Lattice parameter a and density of states near the Fermi level of crystals with the half-Heusler structure

Listed below are the lattice parameter a and density of states near the Fermi level of 12 crystals with the half-Heusler structure, as calculated using PBE and the GPAW code. Unlike the other columns, the mean atomic mass is determined by the formula alone and is not a result of the calculations.

| crystal | a (Å) | mean atomic mass (u) | DOS within 0.2 eV of the Fermi level (states/eV per atom) |
|---|---|---|---|
| InIrBi | 6.570 | 172 | 0.464 |
| LuHgSn | 6.911 | 165 | 0.635 |
| LuCdSn | 6.870 | 135 | 0.658 |
| HfWSi | 6.204 | 130 | 0.984 |
| InAgSn | 6.863 | 114 | 0.327 |
| GaAuSi | 6.119 | 98 | 0.355 |
| LiMgHg | 6.413 | 77 | 0.479 |
| PdMoSi | 5.926 | 77 | 0.724 |
| AlCuAg | 5.934 | 66 | 0.395 |
| NbNiSi | 5.668 | 60 | 0.956 |
| GaCuSi | 5.836 | 54 | 0.270 |
| ScHF | 5.085 | 22 | 0.609 |

Of all entries, LuHgSn shows the largest lattice parameter a, 6.911 Å, and ScHF the smallest, 5.085 Å. There is a tendency for the mean atomic mass to increase along with the lattice parameter a: crystals with a larger lattice parameter a mostly have a higher mean atomic mass. One departure from the trend involves LuCdSn and InIrBi: LuCdSn has the larger lattice parameter a of the two (6.870 Å versus 6.570 Å) but the lower mean atomic mass (135 u versus 172 u). Averaged over the 3 crystals that contain tin, the lattice parameter a is 6.881 Å, and over the others 5.973 Å.